### Table of computed elastic constant C13 and elastic constant C44 for crystals of space group I4/mmm

For 18 crystals of space group I4/mmm, the elastic constant C13 and elastic constant C44 given here were obtained from calculations with r2SCAN, performed in the unnamed plane-wave code. The mean atomic mass given in the table is not a result of the calculations. It follows directly from the chemical formula.

| crystal | C13 (GPa) | mean atomic mass (u) | C44 (GPa) |
|---|---|---|---|
| Ca2Sb | 18.86 | 67.3 | 27.80 |
| V7Cu | 155.08 | 52.5 | 34.79 |
| Hf2Nb2C3 | 124.46 | 82.7 | 134.13 |
| Mg | 36.46 | 24.3 | 35.07 |
| LiAgS | 16.94 | 49.0 | 0.04 |
| Sc2AlN3 | 134.78 | 26.5 | 195.75 |
| SrO2 | 41.54 | 39.9 | 36.41 |
| V7Co | 147.16 | 51.9 | 45.44 |
| Al3Mo | 86.45 | 44.2 | 99.83 |
| Ru2Ge3 | 107.58 | 84.0 | 57.45 |
| SrGe4 | 34.13 | 75.6 | 13.73 |
| Sc2Ga4FeGe2 | 71.18 | 63.3 | 44.70 |
| LiPt8 | 197.55 | 174.2 | 114.60 |
| Y3InN4 | 103.68 | 54.7 | 120.83 |
| TiCo2Si2 | 126.76 | 44.4 | 93.52 |
| Cu2PtRh | 197.56 | 106.3 | 99.20 |
| Ba8As4H2O | 18.63 | 94.4 | 14.68 |
| Na | 6.58 | 23.0 | 5.56 |

The elastic constant C44 and the elastic constant C13 vary largely in the same direction: a higher elastic constant C44 usually coincides with a higher elastic constant C13. A counterexample is provided by Al3Mo and V7Cu. With an elastic constant C44 of 99.83 GPa, Al3Mo exceeds the 34.79 GPa of V7Cu in this respect, yet its elastic constant C13 is lower: 86.45 GPa, as opposed to 155.08 GPa for V7Cu. Among the crystals in the table, Sc2AlN3 has the highest elastic constant C44, at 195.75 GPa, and LiAgS has the lowest elastic constant C44, at 0.04 GPa.